### Computed mean nearest-neighbour distance and density across crystals that contain vanadium

The table lists the mean nearest-neighbour distance and density of 10 crystals that contain vanadium, calculated with MACE-MPA-0 in MACE. Mean atomic masses are taken from the formulas, while all other values are calculated.

| crystal | structure | mean nearest-neighbour distance (Å) | mean atomic mass (u) | density (g/cm³) |
|---|---|---|---|---|
| MgV4Mn3O12 | Im-3 | 1.9955 | 29.2 | 4.6 |
| Ca2VBiO6 | I4/m | 2.0548 | 43.6 | 5.4 |
| Li2TaVO6 | R-3 | 1.9339 | 34.2 | 5.5 |
| V2CoRuO6 | R3 | 2.0017 | 35.8 | 5.6 |
| TiVSi2Ge2 | C2 | 2.5650 | 50.0 | 5.8 |
| VGe2 | Pnma | 2.5689 | 65.4 | 7.1 |
| Ba2HfVO6 | P4/mmm | 2.1900 | 60.0 | 7.2 |
| VRh3 | P6_3/mmc | 2.6656 | 89.9 | 10.8 |
| VWC | Pmn2_1 | 2.0511 | 82.3 | 11.6 |
| TaV | R-3m | 2.7400 | 115.9 | 11.8 |

The largest mean nearest-neighbour distance in the table belongs to TaV (2.7400 Å), the smallest to Li2TaVO6 (1.9339 Å). In this table, mean atomic mass and mean nearest-neighbour distance tend to rise together. Against this tendency, VWC combines a higher mean atomic mass than TiVSi2Ge2 (82.3 u against 50.0 u) with a mean nearest-neighbour distance that is smaller (2.0511 Å against 2.5650 Å).